For 18 point defects in crystals that contain selenium, the distance to the site's neighbours and change in volume per atom were calculated with MACE-MPA-0+D3(BJ) using MACE. The results are collected in the following table.

<table>
<tr><th>crystal</th><th>crystal structure</th><th>defect</th><th>mean distance to neighbours (Å)</th><th>change in volume (%)</th></tr>
<tr><td>Bi2SeO5</td><td>Aem2</td><td>Sn-doped, cell of 32 atoms</td><td>1.97</td><td>−0.55</td></tr>
<tr><td>Zn2CdSe3</td><td>P3m1</td><td>12.5% Al</td><td>2.44</td><td>0.03</td></tr>
<tr><td>HfSeS</td><td>P3m1</td><td>P-doped, cell of 36 atoms</td><td>2.51</td><td>−0.49</td></tr>
<tr><td>HfSe2</td><td>CdI2 type</td><td>P-doped, cell of 27 atoms</td><td>2.51</td><td>−0.79</td></tr>
<tr><td>WMoSe2S2</td><td>P-6m2</td><td>Cl-doped, cell of 24 atoms</td><td>2.53</td><td>1.53</td></tr>
<tr><td>In2SeS</td><td>P-6m2</td><td>Ge-doped, cell of 32 atoms</td><td>2.55</td><td>−1.48</td></tr>
<tr><td>Zn8SeS7</td><td>P3m1</td><td>4.76% Cl</td><td>2.56</td><td>0.41</td></tr>
<tr><td>Ga2In2TeSe3</td><td>P3m1</td><td>12.5% Ge</td><td>2.58</td><td>−0.01</td></tr>
<tr><td>MgZnSeS</td><td>P3m1</td><td>Cl-doped, cell of 36 atoms</td><td>2.62</td><td>−0.15</td></tr>
<tr><td>ZrSn2SeS5</td><td>P3m1</td><td>2.86% As</td><td>2.67</td><td>0.52</td></tr>
<tr><td>WMoSeS3</td><td>Cm</td><td>8.33% Sb</td><td>2.74</td><td>1.99</td></tr>
<tr><td>GaInTeSe</td><td>Cm</td><td>Sb-doped, cell of 32 atoms</td><td>2.74</td><td>−0.55</td></tr>
<tr><td>SnSeS</td><td>P3m1</td><td>Bi-doped, cell of 24 atoms</td><td>2.75</td><td>1.11</td></tr>
<tr><td>In4Te2SeS</td><td>P3m1</td><td>Sb-doped, cell of 32 atoms</td><td>2.80</td><td>0.73</td></tr>
<tr><td>W4TeSe7</td><td>Pm</td><td>12.5% Bi</td><td>2.84</td><td>2.59</td></tr>
<tr><td>GaInSe2</td><td>P3m1</td><td>Bi-doped, cell of 32 atoms</td><td>2.86</td><td>0.62</td></tr>
<tr><td>BiSbTe2Se</td><td>P2/m</td><td>12.5% I</td><td>3.20</td><td>1.33</td></tr>
<tr><td>Bi5SbTe5Se4</td><td>P3m1</td><td>25% I</td><td>3.22</td><td>3.16</td></tr>
</table>

The crystals Bi5SbTe5Se4 with 25% I and Ge-doped In2SeS mark the two ends of the range in change in volume per atom, with 3.16 % and −1.48 %, respectively. As a rule, though not without exceptions, a larger change in volume per atom is accompanied by a larger distance to the site's neighbours.

A counterexample is provided by Cl-doped WMoSe2S2 and Sb-doped GaInTeSe. The former has the larger change in volume per atom, 1.53 % as opposed to −0.55 %, but the smaller distance to the site's neighbours, 2.53 Å as opposed to 2.74 Å. WMoSeS3 with 8.33% Sb and Bi-doped GaInSe2 also depart from the tendency. The change in volume per atom of WMoSeS3 with 8.33% Sb is larger (1.99 % compared with 0.62 %), but its distance to the site's neighbours is smaller, at 2.74 Å against 2.86 Å for Bi-doped GaInSe2.